This table gives 16 crystals of four elements and their shear modulus, formation energy and longitudinal speed of sound. All values come from SevenNet-0 calculations run in SevenNet 0.13.0.

| crystal | structure | shear modulus (GPa) | formation energy (eV/atom) | longitudinal speed of sound (km/s) |
|---|---|---|---|---|
| CsRb3I2Br2 | I4/mmm | 2.8 | -1.740 | 2.143 |
| MgHg2Te2S | Imm2 | 9.7 | -0.462 | 2.843 |
| Sn2PbTe2Se | P3m1 | 12.5 | -0.401 | 2.887 |
| ZnCd3Te3Se | R3m | 9.8 | -0.516 | 2.979 |
| In2CuAg4Pd | Pmm2 | 16.2 | -0.113 | 3.470 |
| NiIr3Si2Ge2 | Fmm2 | 34.6 | -0.443 | 4.367 |
| ZrHfTa2O8 | Pm | 53.5 | -2.946 | 4.565 |
| Ba2TaSnO6 | Fm-3m | 55.0 | -2.598 | 5.004 |
| Mg2Ge2AsP3 | C2 | 19.2 | -0.322 | 5.117 |
| GaInCu2O4 | Imm2 | 35.7 | -1.245 | 5.531 |
| Sr4GeSnO8 | C2/m | 54.8 | -2.434 | 5.710 |
| La2ScAlO6 | R-3 | 46.1 | -3.441 | 6.041 |
| TaWMoN3 | P3m1 | 99.6 | -0.540 | 6.142 |
| Mg4SiSnO8 | C2/m | 69.1 | -2.475 | 7.638 |
| ZrTiCN | P4/mmm | 133.6 | -1.256 | 8.486 |
| Ti2SiSnO8 | Pmmm | 98.5 | -2.501 | 8.487 |

The shear modulus and the longitudinal speed of sound tend to rise together. A higher shear modulus usually goes with a higher longitudinal speed of sound. The tendency does not hold for Ba2TaSnO6 and La2ScAlO6. The shear modulus of Ba2TaSnO6 is higher: 55.0 GPa against 46.1 GPa. But its longitudinal speed of sound is lower: 5.004 km/s against 6.041 km/s.

Averaged over the 3 crystals that contain tellurium, the longitudinal speed of sound is 2.903 km/s. Averaged over the others, it is 5.592 km/s. The longitudinal speed of sound of Ti2SiSnO8 is 8.487 km/s. This is the highest value in the table. The longitudinal speed of sound of CsRb3I2Br2 is the lowest, at 2.143 km/s.